We calculate the maximum atomic spin moments of 12 crystals that contain oxygen with PBEsol, using VASP 6.6.1, and collect the values in the table below. A note on the mass column. No calculation is needed for it. It comes from the chemical formula alone.

\begin{tabular}{lrr}
\hline
crystal & max. spin moment of an atom (μB) & mean atomic mass (u) \\
\hline
Ca3MnO4 (C2/m) & 4.41 & 29.9 \\
Cu4SiGeO8 (P3m1) & 0.62 & 34.5 \\
HfTiV2O8 (Pmmm) & 1.02 & 38.0 \\
Ti2TaRuO8 (Pmmm) & 0.90 & 42.1 \\
LaYV2O6 (Pmn2\_1) & 1.75 & 42.6 \\
Sr2NiMoO6 (I4/m) & 1.54 & 42.6 \\
InFeO3 (R-3c) & 2.19 & 43.7 \\
Ba3Ta2CoO9 (P-3m1) & 2.58 & 65.1 \\
TiTaPb2O6 (P4/mmm) & 0.34 & 73.9 \\
NdInSO (P4/nmm) & 2.75 & 76.8 \\
RuPb2BiO6 (Fm-3m) & 1.87 & 82.0 \\
TiTlSeO (Pmm2) & 0.19 & 86.8 \\
\hline
\end{tabular}

Start with the extremes. Ca3MnO4 has the largest maximum atomic spin moment in the table, at 4.41 μB. TiTlSeO has the smallest, at 0.19 μB. In this table, knowing the mean atomic mass of a crystal tells you little about its maximum atomic spin moment. The two are not clearly linked. Now group the crystals. Take the 4 that contain titanium. Their maximum atomic spin moment averages 0.61 μB. For the rest, the average is 2.21 μB.